For 17 silver-doped crystals that contain zinc, the table reports the substitution energy, change in volume per atom and distance to the site's neighbours. All entries come from PET-OMat-S calculations that we run in UPET 0.3.1.

| crystal | crystal structure | defect | substitution energy (eV) | change in volume (%) | mean distance to neighbours (Å) |
|---|---|---|---|---|---|
| MgZn2 | cubic Laves | Ag-doped, cell of 24 atoms | −0.19 | 0.81 | 2.67 |
| ZnAl | WC type | Ag-doped, cell of 36 atoms | −0.07 | 0.06 | 2.86 |
| ZnCuS2 | P3m1 | Ag-doped, +2% biaxial strain in the (0001) plane, cell of 36 atoms | 0.54 | 0.90 | 2.49 |
| ZnAl4Cu | I422 | Ag-doped, cell of 24 atoms | 0.61 | 2.54 | 2.70 |
| ZrZn2 | cubic Laves | Ag-doped, cell of 24 atoms | 0.65 | 1.08 | 2.66 |
| CaZnNiP2 | I-4m2 | Ag-doped, cell of 25 atoms | 0.99 | 7.07 | 2.61 |
| LiZn3CdPt3 | P-4m2 | Ag-doped, cell of 32 atoms | 1.28 | 1.23 | 2.80 |
| Cu2ZnSnS4 | I-4 | Ag-doped, cell of 32 atoms | 1.39 | 0.98 | 2.50 |
| MgZn4BeSe6 | P3m1 | Ag-doped, cell of 36 atoms | 1.67 | 0.91 | 2.61 |
| MgZn3Cd2O6 | P3m1 | Ag-doped, cell of 36 atoms | 2.45 | −0.41 | 2.25 |
| ZnCdO2 | P3m1 | Ag-doped, cell of 36 atoms | 2.58 | −0.35 | 2.27 |
| Mg2ZnO3 | P-3m1 | Ag-doped, cell of 24 atoms | 3.49 | 2.97 | 2.28 |
| Mg3ZnO4 | Pm-3m | Ag-doped, cell of 32 atoms | 3.51 | 2.37 | 2.27 |
| MgZn2O3 | P3m1 | Ag-doped, cell of 36 atoms | 3.59 | 1.70 | 2.27 |
| MgZnO2 | P3m1 | Ag-doped, cell of 36 atoms | 6.06 | 1.82 | 2.26 |
| MgZn3O4 | P3m1 | Ag-doped, cell of 32 atoms | 6.07 | 1.97 | 2.24 |
| CaZnF4 | Cmmm | Ag-doped, cell of 24 atoms | 8.47 | −0.35 | 2.26 |

The substitution energy ranges from −0.19 eV for Ag-doped MgZn2 to 8.47 eV for Ag-doped CaZnF4. A larger distance to the site's neighbours mostly goes with a lower substitution energy in this set. One exception is Ag-doped LiZn3CdPt3: its distance to the site's neighbours is larger than that of Ag-doped ZnCuS2 (2.80 Å against 2.49 Å), yet its substitution energy is higher (1.28 eV against 0.54 eV). The 7 crystals that contain oxygen have a mean substitution energy of 3.96 eV, and the remaining ones a mean substitution energy of 1.53 eV. With almost equal distance to the site's neighbours, 2.25 Å for Ag-doped MgZn3Cd2O6 and 2.26 Å for Ag-doped MgZnO2, the two crystals still differ clearly in substitution energy: 2.45 eV against 6.06 eV.